This entry collects mean nearest-neighbour distance, formation energy and Fermi velocity of 10 crystals that contain palladium. We calculated everything with HSE06, using the unnamed code. The column for mean atomic mass is just taken from the formula, no calculation involved.

| crystal | structure | mean nearest-neighbour distance (Å) | formation energy (eV/atom) | mean Fermi velocity (×10⁵ m/s) | mean atomic mass (u) |
|---|---|---|---|---|---|
| AgPd | Pmmn | 2.79 | -0.0987 | 7.2 | 107 |
| In2Pd | antifluorite | 2.77 | -0.5412 | 13.6 | 112 |
| Pd3Pt | I4/mmm | 2.74 | -0.0147 | 3.5 | 129 |
| InCuPd2 | I4/mmm | 2.74 | -0.5907 | 12.4 | 98 |
| InNiCuPd | Pmmm | 2.66 | -0.3036 | 6.1 | 86 |
| NiCuPdSn | Pmmm | 2.66 | -0.3165 | 7.9 | 87 |
| AlPd | CsCl type | 2.64 | -1.0491 | 12.0 | 67 |
| PdGe | NiAs type | 2.56 | -0.4611 | 10.0 | 90 |
| PdGe | zinc blende | 2.42 | -0.0087 | 10.9 | 90 |
| PdRuO2 | R-3m | 2.00 | -0.5926 | 4.9 | 60 |

The mean nearest-neighbour distance of AgPd is largest in the table at 2.79 Å, while that of PdRuO2 is smallest at 2.00 Å. Roughly speaking, mean nearest-neighbour distance follows mean atomic mass: a higher mean atomic mass mostly goes with a larger mean nearest-neighbour distance. PdGe (NiAs type) and InNiCuPd don't fit this. The mean atomic mass of PdGe (NiAs type) is higher (90 u vs. 86 u), but its mean nearest-neighbour distance of 2.56 Å is smaller than the 2.66 Å of InNiCuPd.